## Change in volume per atom, substitution energy, gap between filled and empty levels and distance to the site's neighbours across nickel-doped crystals that contain oxygen

This table gathers the change in volume per atom, substitution energy, gap between filled and empty levels and distance to the site's neighbours of 6 nickel-doped crystals that contain oxygen, all computed at the PBE level with VASP.

| crystal | crystal structure | defect | change in volume (%) | substitution energy (eV) | gap between filled and empty levels (eV) | mean distance to neighbours (Å) |
|---|---|---|---|---|---|---|
| SrSnO3 | cubic perovskite | Ni-doped, cell of 40 atoms | −2.47 | 3.803 | 0.7 | 1.9506 |
| CoCO3 | R-3c | Ni-doped, cell of 40 atoms | −0.43 | −0.077 | 0.5 | 2.1014 |
| Ba2TiSnO6 | Fm-3m | Ni-doped, cell of 40 atoms | −2.12 | 4.222 | 0.1 | 2.0000 |
| Li2TaNbO6 | R3 | Ni-doped, cell of 40 atoms | 0.33 | 4.221 | 0.0 | 2.1573 |
| Zn5CdO6 | Pmm2 | Ni-doped, cell of 24 atoms | −0.51 | 2.116 | 0.0 | 1.9849 |
| LaCrO3 | R-3c | Ni-doped, cell of 30 atoms | 0.04 | 3.113 | 0.0 | 2.0541 |

Crystals with a larger change in volume per atom tend, on the whole, to have a smaller gap between filled and empty levels. One departure from the rule concerns Ni-doped CoCO3 and Ni-doped Ba2TiSnO6. Although Ni-doped CoCO3 has the larger change in volume per atom (−0.43 %, compared with −2.12 %), its gap between filled and empty levels of 0.5 eV is larger than the 0.1 eV of Ni-doped Ba2TiSnO6.